Calculations with PBEsol in Quantum ESPRESSO provided the volume per atom, formation energy and Fermi velocity of 12 crystals of space group Pmma, which are listed in the table below.

```
crystal	volume per atom (Å³)	formation energy (eV/atom)	mean Fermi velocity (×10⁵ m/s)
AgMo	15.791	0.48	3.9
NbAg	16.871	0.23	4.8
NbCd	18.420	0.20	3.6
SnPb	37.887	0.18	6.2
NbHg	18.427	0.16	3.3
PtW	15.036	-0.27	4.0
IrW	14.705	-0.31	5.9
IrMo	14.493	-0.34	5.8
PtMo	14.838	-0.36	3.8
NbRh	15.390	-0.41	4.0
NbIr	15.619	-0.50	4.2
VPt	13.760	-0.58	3.3
```

The volume per atom and the formation energy tend to rise together: where the volume per atom is larger, the formation energy is mostly higher too. NbIr and IrW run against this tendency. NbIr has the larger volume per atom of the two (15.619 Å³ and 14.705 Å³), while its formation energy is lower (-0.50 eV/atom and -0.31 eV/atom).

The mean formation energy is -0.40 eV/atom among the 3 crystals that contain platinum and -0.03 eV/atom among the others. The formation energy ranges from -0.58 eV/atom for VPt to 0.48 eV/atom for AgMo.